# Calculated effective hole mass and minimum direct gap for single layers

The table lists the effective hole mass and minimum direct gap of 6 single layers, calculated with r2SCAN+D4 in VASP 6.6.1.

```json
[
  {"crystal": "BiTeI", "hole mass (mₑ)": 0.748, "minimum direct gap (eV)": 2.2},
  {"crystal": "Rb2O", "hole mass (mₑ)": 3.149, "minimum direct gap (eV)": 0.8},
  {"crystal": "Cs2O", "hole mass (mₑ)": 4.894, "minimum direct gap (eV)": 1.4},
  {"crystal": "Sb2AsPSe8", "hole mass (mₑ)": 0.154, "minimum direct gap (eV)": 0.7},
  {"crystal": "Na2O", "hole mass (mₑ)": 1.322, "minimum direct gap (eV)": 1.3},
  {"crystal": "Sb2AsPS8", "hole mass (mₑ)": 0.246, "minimum direct gap (eV)": 1.4}
]
```

BiTeI has the largest minimum direct gap (2.2 eV), while Sb2AsPSe8 has the smallest minimum direct gap (0.7 eV). The data show no evident relation between the minimum direct gap and the effective hole mass.